For 10 point defects in crystals that contain zinc, the distance to the site's neighbours and maximum atomic spin moment were determined by calculation. The method was PBEsol and the code was VASP.

| crystal | crystal structure | defect | mean distance to neighbours (Å) | max. spin moment of an atom (μB) |
|---|---|---|---|---|
| MgZnSiO4 | Cm | Ga-doped, cell of 28 atoms | 1.8676 | 0.372 |
| ZnSnO3 | C2/m | 16.7% N | 2.0361 | 0.522 |
| MgZnSn4O10 | Amm2 | 5% N | 2.1328 | 0.353 |
| ZnO | I4/mmm | 25% Fe, −0.8% biaxial strain in the (001) plane | 2.1467 | 3.587 |
| ZnIn4CdO8 | F-43m | 6.25% N | 2.1608 | 0.411 |
| ZnCdSn2O6 | R3 | In-doped, cell of 40 atoms | 2.1803 | 0.072 |
| Mg3Zn2O5 | C2/m | Au-doped, cell of 30 atoms | 2.2938 | 0.459 |
| Cs3ZnBr5 | I4/mcm | Al-doped, cell of 36 atoms | 2.5256 | 0.212 |
| MnZn | CsCl type | 6.25% Ga | 2.5326 | 2.789 |
| ZnNi | P4/mmm | 25% Fe | 2.5504 | 2.001 |

The largest distance to the site's neighbours in the table belongs to ZnNi with 25% Fe (2.5504 Å), and the smallest to Ga-doped MgZnSiO4 (1.8676 Å). The data provide no clear evidence of a correlation between the maximum atomic spin moment and the distance to the site's neighbours.